# Outward shift of the neighbours, maximum shift of a host atom and defect formation energy of point defects in crystals that contain lanthanum

The outward shift of the neighbours, maximum shift of a host atom and defect formation energy of 9 point defects in crystals that contain lanthanum in this table come from MACE-MPA-0 calculations in MACE.

\begin{tabular}{lrrrrr}
\hline
crystal & crystal structure & defect & mean outward shift of neighbours (Å) & max. shift of a host atom (Å) & defect formation energy (eV) \\
\hline
LaGa3Pd2 & P6/mmm & Ga-on-Pd antisite, cell of 36 atoms & 0.05 & 0.054 & 1.231 \\
LaSb & rock salt & Sb vacancy, cell of 31 atoms & 0.12 & 0.124 & 2.664 \\
La2O3 & P6/mmm & O vacancy, cell of 29 atoms & 0.16 & 0.161 & 4.274 \\
LaYAl2O6 & Imm2 & O vacancy (site 2 of 3), cell of 59 atoms & 0.18 & 0.185 & 5.698 \\
LaYO3 & P3m1 & Y-on-La antisite, cell of 30 atoms & -0.11 & 0.218 & -0.177 \\
ThLaPt4Si4 & Cmmm & Pt-on-Si antisite (site 2 of 2), cell of 30 atoms & 0.19 & 0.233 & -0.142 \\
LaCu7O12 & Im-3 & La-on-Cu antisite (6-fold site), cell of 40 atoms & 0.26 & 0.264 & -4.840 \\
CaLa2S4 & I-42d & S vacancy, cell of 27 atoms & 0.01 & 0.305 & 3.783 \\
La3CuGeSe7 & P6\_3 & Cu-on-Se antisite (site 1 of 3), cell of 24 atoms & -0.43 & 0.433 & 2.622 \\
\hline
\end{tabular}

The highest defect formation energy belongs to the O vacancy in LaYAl2O6 (5.698 eV), the lowest to the La-on-Cu antisite in LaCu7O12 (−4.840 eV). Here the maximum shift of a host atom says little about the defect formation energy.